Electron affinity, surface energy and band gap of films that contain zirconium

The table lists 8 films that contain zirconium with their electron affinity, surface energy and band gap. All values come from r2SCAN calculations run in GPAW 26.7.0.

```
crystal	crystal structure	film	electron affinity (eV)	surface energy (J/m²)	band gap (eV)
ZrO2(100)	C2/m	6.3 Å	3.03	0.7	4.82
ZrHfO4(010)	Pc	10.1 Å	3.41	2.0	3.93
ZrSO(100)	P4/nmm	5.4 Å	3.93	1.1	1.98
ZrHfS4(100)	I-4m2	5.1 Å	4.90	0.3	1.62
ZrSnS4(110)	Imma	5.1 Å	4.66	0.4	1.59
ZrS2(100)	Pca2_1	12.8 Å	2.96	1.0	1.48
BaZrS3(100)	Pnma	3.5 Å	4.01	0.9	0.99
ZrSiC2(11-20)	R3m	6.6 Å	2.69	1.5	0.92
```

ZrHfS4(100) has the largest electron affinity here, 4.90 eV. ZrSiC2(11-20) has the smallest, 2.69 eV. Put the electron affinity next to the surface energy. Where the electron affinity is larger, the surface energy is mostly lower. Not every pair follows this. For ZrHfO4(010), the electron affinity is 3.41 eV, above the 2.96 eV of ZrS2(100). But the surface energy of ZrHfO4(010) is 2.0 J/m², which is higher than the 1.0 J/m² of ZrS2(100). 5 of the crystals contain sulfur. Their average electron affinity comes to 4.09 eV. The other crystals average 3.04 eV.